The table lists the Fermi velocity and maximum atomic spin moment of 9 crystals with the Heusler structure, calculated with PBEsol in CP2K.

```
crystal  mean Fermi velocity (×10⁵ m/s)  max. spin moment of an atom (μB)
MnPd2Ge                            5.86                             4.114
MnNi2Sb                            4.53                             3.916
TiCo2Sn                            3.54                             1.036
AlFe2Mo                            1.88                             0.465
MnCo2Si                            5.17                             3.188
TiAl2Pt                            2.90                             1.988
CrAlFe2                            1.26                             1.294
TiAl2Ni                            2.00                             0.000
MnNi2Si                            4.10                             3.518
```

The highest Fermi velocity in the table belongs to MnPd2Ge (5.86 ×10⁵ m/s), the lowest to CrAlFe2 (1.26 ×10⁵ m/s). As a rule, the crystals with the higher Fermi velocity are also those whose maximum atomic spin moment is larger. The trend does not hold everywhere. Compared with CrAlFe2, TiAl2Ni has a higher Fermi velocity (2.00 ×10⁵ m/s against 1.26 ×10⁵ m/s), but its maximum atomic spin moment is smaller (0.000 μB against 1.294 μB). Of the crystals listed, 4 contain aluminium. Their mean Fermi velocity is 2.01 ×10⁵ m/s, while that of the others is 4.64 ×10⁵ m/s.